# Calculated density and band gap of crystals of space group P3m1

The table below lists the density and band gap of 11 crystals of space group P3m1, as calculated with TPSS in VASP 6.6.1.

```
crystal     density (g/cm³)  band gap (eV)
VWC                    11.8            0.0
In4SbAs3                5.4            0.0
InAg4Au2Sn             11.6            0.0
In6SbP5                 4.8            0.0
AlGa2SbN2               5.5            0.0
InBN2                   6.0            0.6
InAlN2                  5.4            0.8
Al2InN3                 4.8            1.0
Zn2SeS                  4.7            1.7
Al3AsP2                 2.8            1.7
AlAgS2                  4.5            1.9
```

Of the crystals in the table, VWC has the highest density, at 11.8 g/cm³, and Al3AsP2 has the lowest, at 2.8 g/cm³. As a rule, though not without exceptions, the crystals with the larger band gap are those with the lower density. This does not hold for InBN2 and In6SbP5. The band gap is 0.6 eV for InBN2 and 0.0 eV for In6SbP5, whereas the density is 6.0 g/cm³ for InBN2 and 4.8 g/cm³ for In6SbP5, so that the density of InBN2 is higher. Averaged over the 5 crystals that contain aluminium, the density is 4.6 g/cm³. For the others, the average is 7.4 g/cm³.